We calculated the effective hole mass and minimum direct gap of 8 crystals of four elements with PW91, using PySCF, and the results are given below. The geometries used here came from an earlier relaxation with PBEsol.

```
crystal    structure  hole mass (mₑ)  minimum direct gap (eV)
AlIn2SbP2       Imm2            0.11                     0.32
Tl2SnPbI6     P4/mmm            0.05                     0.48
Cs2SnPbI6     P4/mmm            0.06                     0.61
CdSiCS          P3m1            0.47                     0.88
GePbSeS       Pmc2_1            0.48                     0.93
SrTi2PbO6       P4mm            1.52                     2.36
YAl2GaN4       P-42m            1.54                     2.57
ScAl2GaN4      P-42m            2.33                     3.41
```

- Where the effective hole mass was larger, the minimum direct gap was usually larger too.
- A counterexample was AlIn2SbP2 compared with Tl2SnPbI6. Its effective hole mass of 0.11 mₑ exceeded the 0.05 mₑ of Tl2SnPbI6, but its minimum direct gap of 0.32 eV was smaller than the 0.48 eV of Tl2SnPbI6.
- Averaged over the 3 crystals that contain aluminium, the minimum direct gap was 2.10 eV, compared with 1.05 eV for the others.